I ran HSE06 calculations in the unnamed code on 9 niobium-doped crystals, and the table below collects their substitution energy, change in volume per atom and gap between filled and empty levels.

```
crystal   crystal structure                      defect  substitution energy (eV)  change in volume (%)  gap between filled and empty levels (eV)
Y2O3                   C2/m  Nb-doped, cell of 30 atoms                       4.4                  -1.5                                       2.0
SiC                  P6_3mc  Nb-doped, cell of 32 atoms                       3.6                   2.7                                       0.0
BaTiS4                 C2/c  Nb-doped, cell of 48 atoms                       1.4                   0.4                                       1.3
ZnGeAs2               I-42d  Nb-doped, cell of 40 atoms                       0.8                   0.7                                       1.2
GeTe                    R3m  Nb-doped, cell of 54 atoms                       0.2                  -0.6                                       0.7
CdGeP2                I-42d  Nb-doped, cell of 32 atoms                       0.2                   1.0                                       0.8
LaVO4                P2_1/c  Nb-doped, cell of 24 atoms                      -0.1                   1.7                                       5.3
TaAs                 I4_1md  Nb-doped, cell of 36 atoms                      -0.3                   0.0                                       0.0
ScV2AgO7                 C2  Nb-doped, cell of 33 atoms                      -0.7                   1.6                                       3.6
```

I find no clear link between the substitution energy and the gap between filled and empty levels for these crystals. Mean gap between filled and empty levels: 3.6 eV for the 3 crystals that contain oxygen, 0.7 eV for all others.